The ionisation energy and band gap below were calculated for 12 films that contain lithium with HSE06, using VASP. The structures used here were relaxed with PBE in advance.

| crystal | crystal structure | film | ionisation energy (eV) | band gap (eV) |
|---|---|---|---|---|
| Li3Bi(10-11) | P6_3/mmc | 11.2 Å | 3.64 | 1.131 |
| LiP5(100) | Pna2_1 | 10.5 Å | 4.84 | 1.284 |
| Li2Zn2AsP(11-20) | R3m | 6.2 Å | 4.64 | 1.365 |
| LiGaSe2(11-20) | R3m | 16.2 Å | 6.12 | 1.595 |
| Li2Ga2Se3S(11-20) | – | 8 Å, S at the surface | 6.41 | 2.362 |
| LiInTe2(110) | I-42d | 4.6 Å | 6.09 | 2.449 |
| Li4AgCl5(100) | I4/mmm | 5.6 Å | 5.72 | 2.769 |
| Li2S(110) | antifluorite | 10.1 Å | 6.16 | 4.440 |
| LiI(10-10) | wurtzite | 15.8 Å | 7.30 | 5.348 |
| Li2ICl(11-20) | R-3m | 4.0 Å | 7.21 | 5.359 |
| Li4BrCl3(11-20) | R-3m | 9.3 Å | 7.20 | 5.687 |
| LiCl(001) | rock salt | 15.4 Å | 8.06 | 7.058 |

The band gap is mostly larger where the ionisation energy is higher. Against this tendency, the ionisation energy of LiGaSe2(11-20) exceeds that of Li4AgCl5(100) (6.12 eV against 5.72 eV), while its band gap is smaller: 1.595 eV against 2.769 eV. The 4 crystals that contain chlorine have a mean ionisation energy of 7.05 eV. The others average 5.65 eV.